## Point defects in crystals that contain bismuth, with calculated defect formation energy and outward shift of the neighbours

This table holds calculated defect formation energy and outward shift of the neighbours for 8 point defects in crystals that contain bismuth. The method was rVV10, and the unnamed program.

| crystal | crystal structure | defect | defect formation energy (eV) | mean outward shift of neighbours (Å) |
|---|---|---|---|---|
| Bi2SeO5 | Aem2 | O vacancy (site 1 of 6), cell of 31 atoms | 2.579 | -0.32 |
| GeBi2Te4 | R-3m | Bi vacancy, cell of 27 atoms | 2.196 | -0.04 |
| GeBiSb3Se7 | P3m1 | Se vacancy (site 5 of 7), cell of 35 atoms | 1.559 | -0.07 |
| SnBiSbTe4 | R-3m | Sn vacancy, cell of 41 atoms | 1.380 | -0.09 |
| GeBiSbTe4 | R3m | Sb vacancy, cell of 27 atoms | 1.359 | -0.03 |
| GeBiSb3Te7 | P3m1 | Bi-on-Te antisite (site 6 of 7), cell of 36 atoms | 1.095 | -0.03 |
| Ge2BiSbTe5 | R3m | Ge vacancy (site 2 of 2), cell of 35 atoms | 0.858 | 0.03 |
| GeBi2Sb2Te7 | P3m1 | Sb-on-Ge antisite, cell of 48 atoms | 0.507 | 0.07 |

As a tendency, the crystals whose defect formation energy is higher show a smaller outward shift of the neighbours. One departure from this concerns the Bi vacancy in GeBi2Te4 and the Sn vacancy in SnBiSbTe4. Although the defect formation energy of the Bi vacancy in GeBi2Te4 is higher, at 2.196 eV against 1.380 eV, its outward shift of the neighbours is larger, at -0.04 Å against -0.09 Å. The highest defect formation energy in the table is that of the O vacancy in Bi2SeO5, at 2.579 eV, and the lowest is that of the Sb-on-Ge antisite in GeBi2Sb2Te7, at 0.507 eV. The defects are neutral, and their energies refer to atoms exchanged with the pure elements.